## Crystals of space group Pmn2_1 that contain germanium, calculated lattice parameter a, lattice parameter b, formation energy and density

Each row gives the lattice parameter a, lattice parameter b, formation energy and density of one of 6 crystals of space group Pmn2_1 that contain germanium, as calculated with PBE in the unnamed code.

```
crystal	a (Å)	b (Å)	formation energy (eV/atom)	density (g/cm³)
GePbCl4	4.135	7.71	-1.00	3.572
Ti2NiIrGe2	3.853	6.31	-0.68	9.162
PdPtGe2	3.693	5.82	-0.47	11.079
MoSiGe	3.410	6.25	-0.30	7.192
CoNiGe2	3.390	5.33	-0.27	8.106
SiGe2Pb	4.193	8.52	0.19	5.848
```

Of all entries, SiGe2Pb has the largest lattice parameter a, at 4.193 Å, and CoNiGe2 the smallest, at 3.390 Å. As a rule, a larger lattice parameter a goes with a larger lattice parameter b, though not in every case. Compare PdPtGe2 with MoSiGe: lattice parameter a 3.693 Å against 3.410 Å, lattice parameter b 5.82 Å against 6.25 Å. The lattice parameter a of PdPtGe2 is larger, yet its lattice parameter b is smaller.